The table lists the density of states near the Fermi level and net spin moment per atom of 16 films that contain iron, calculated with LDA in FLEUR. Prior to these calculations, the structures were relaxed with PBEsol.

| crystal | crystal structure | film | DOS within 0.2 eV of the Fermi level (states/eV per atom) | net moment per atom (μB) |
|---|---|---|---|---|
| Mn6Fe9Pt5(111) | – | 11 Å, Mn at the surface | 1.9 | 1.94 |
| FePt2Ru(110) | – | 8 Å, Ru at the surface | 1.6 | 0.69 |
| Fe3Ni(111) | Cu3Au type | 8.0 Å | 1.6 | 1.80 |
| FeAg(111) | – | 9 Å, Fe at the surface | 1.5 | 1.51 |
| FeRh2(110) | – | 8 Å, Fe at the surface | 1.5 | 1.15 |
| MnFe2Ni2(110) | – | 8 Å, Mn at the surface | 1.4 | 1.89 |
| FeCoPt2(110) | – | 8 Å, Co at the surface | 1.2 | 1.35 |
| FeCo(010) | Cmmm | 11.9 Å | 1.1 | 2.12 |
| AlFe(110) | CsCl type | 10.1 Å | 1.1 | 0.56 |
| Mn2Fe3Ni5(101) | – | 10 Å, Mn at the surface | 1.1 | 1.65 |
| Fe3Co(100) | Pmma | 7.9 Å | 1.0 | 2.28 |
| MnAl2Fe(110) | P4/mmm | 8.1 Å | 1.0 | 0.84 |
| Fe2PdPt(110) | Pmmm | 8.7 Å | 1.0 | 1.64 |
| FePt(110) | P4/mmm | 9.5 Å | 0.9 | 1.62 |
| FePd(11-20) | R-3m | 8.0 Å | 0.9 | 1.62 |
| LiFe6Ge4(0001) | R-3m | 19.1 Å | 0.8 | 0.85 |

Within this table, the density of states near the Fermi level could not be predicted from the net spin moment per atom. The mean net spin moment per atom was 1.92 μB among the 3 crystals that contain cobalt and 1.37 μB among those that did not.